**Mean nearest-neighbour distance and degree of spin polarisation near the Fermi level for a set of crystals that contain iron**

The values in the table come from PBEsol calculations in VASP and give the mean nearest-neighbour distance and degree of spin polarisation near the Fermi level of 17 crystals that contain iron.

```
crystal            structure  mean nearest-neighbour distance (Å)  degree of spin polarisation (%)
Sc2AlFeO6              Fm-3m                                1.956                             96.1
Fe3Pd                   C2/m                                2.540                             66.8
FeNiPt2                P-6m2                                2.628                             58.3
AlFe3Co2              P4/mmm                                2.426                             56.3
Fe2Co3Cu3              P-4m2                                2.468                             51.2
PrFeS3      cubic perovskite                                2.425                             48.5
Fe4CoNi3                P4mm                                2.437                             42.0
LaFe2Pb2              I4/mmm                                2.786                             37.6
MnFePb4                 I422                                2.862                             31.6
Fe4CoNi2Pt            P4/mmm                                2.482                             27.4
Fe3Ge                  Fm-3m                                2.440                             20.6
InFeMo                  I4mm                                2.567                             15.9
FeCoTe2                 Imm2                                2.527                              8.4
CrFeSi2                 P2_1                                2.274                              4.6
SrZrFe4Ge4              C2/m                                2.445                              4.6
MnFePd3Pt3              Amm2                                2.707                              2.7
CrFeN2                 P-4m2                                1.836                              0.9
```

Sc2AlFeO6 has the highest degree of spin polarisation near the Fermi level in the table, 96.1 %, and CrFeN2 has the lowest, 0.9 %. Across the table, the degree of spin polarisation near the Fermi level gives no clear indication of the mean nearest-neighbour distance.